### Calculated mean nearest-neighbour distance and density of crystals of space group R-3

We computed the mean nearest-neighbour distance and density of 14 crystals of space group R-3 with SevenNet-l3i5 in SevenNet. The values are listed below. Unlike the other columns, the mean atomic mass does not come from the calculations but simply from the formula.

```
crystal    mean nearest-neighbour distance (Å)  mean atomic mass (u)  density (g/cm³)
C                                        1.493                  12.0              3.5
NaAuC2N2                                 1.540                  45.3              4.1
TaHO3                                    1.634                  46.0              6.6
SiGe3O8                                  1.858                  31.2              6.0
MgGeO3                                   1.920                  29.0              4.8
ScAlO3                                   1.936                  24.0              3.9
ScGaO3                                   1.990                  32.5              4.9
CuSnF6                                   2.012                  37.0              4.4
La2AlRuO6                                2.038                  50.2              7.0
ZrMnO3                                   2.085                  38.8              5.0
ScInO3                                   2.098                  41.6              5.5
Sr2LaRuO6                                2.139                  51.1              5.6
Ba2TaBiO6                                2.197                  76.1              7.8
NiMo6S8                                  2.357                  59.4              5.5
```

Looking down the table, one sees that the mean atomic mass mostly follows the mean nearest-neighbour distance: crystals with a larger mean nearest-neighbour distance usually have a higher mean atomic mass. ScAlO3 is an exception to this trend: its mean nearest-neighbour distance is larger than that of NaAuC2N2 (1.936 Å against 1.540 Å), yet its mean atomic mass is lower (24.0 u against 45.3 u). Consider ScAlO3 1.936 Å, ScGaO3 1.990 Å, ScInO3 2.098 Å. Here one element is exchanged for the one below it in the same group, and each exchange raises the mean nearest-neighbour distance. Among the crystals in the table, NiMo6S8 has the largest mean nearest-neighbour distance (2.357 Å) and C has the smallest mean nearest-neighbour distance (1.493 Å).

These calculations say nothing about whether each crystal can be made. Some of them exist only on paper so far.